Using VASP with rev-vdW-DF2, the mean nearest-neighbour distance and layer spacing were calculated for 11 sheets that contain selenium, and the table below gives the values.

| crystal | form | mean nearest-neighbour distance (Å) | layer spacing (Å) |
|---|---|---|---|
| Ni2SeS | 5 layers | 2.2388 | 4.8644 |
| Pt4Se7S | 2 layers | 2.4882 | 5.1575 |
| ZrTaSe2S2 | 2 layers | 2.5366 | 6.0273 |
| TiSe2 | 4 layers | 2.5541 | 6.0458 |
| NiSnP2Se6 | 2 layers | 2.3474 | 6.6199 |
| MoTeSe | parallel, Te over a hollow | 2.6096 | 6.7444 |
| MoSe2 | turned 180°, Se over Se | 2.5377 | 7.1127 |
| Ga2TeSe | 3 layers | 2.5227 | 8.2337 |
| InSe | 2 layers | 2.6713 | 8.3690 |
| In4TeSeS2 | 2 layers | 2.6052 | 8.5233 |
| ScGe2SbSe5 | parallel, Se over a deeper Se | 2.7595 | 16.0870 |

A tendency can be seen for the mean nearest-neighbour distance to be larger in crystals whose layer spacing is larger. For Ga2TeSe and TiSe2 the tendency does not hold. With 8.2337 Å, the layer spacing of Ga2TeSe is larger than the 6.0458 Å of TiSe2, yet its mean nearest-neighbour distance, 2.5227 Å, is smaller than 2.5541 Å.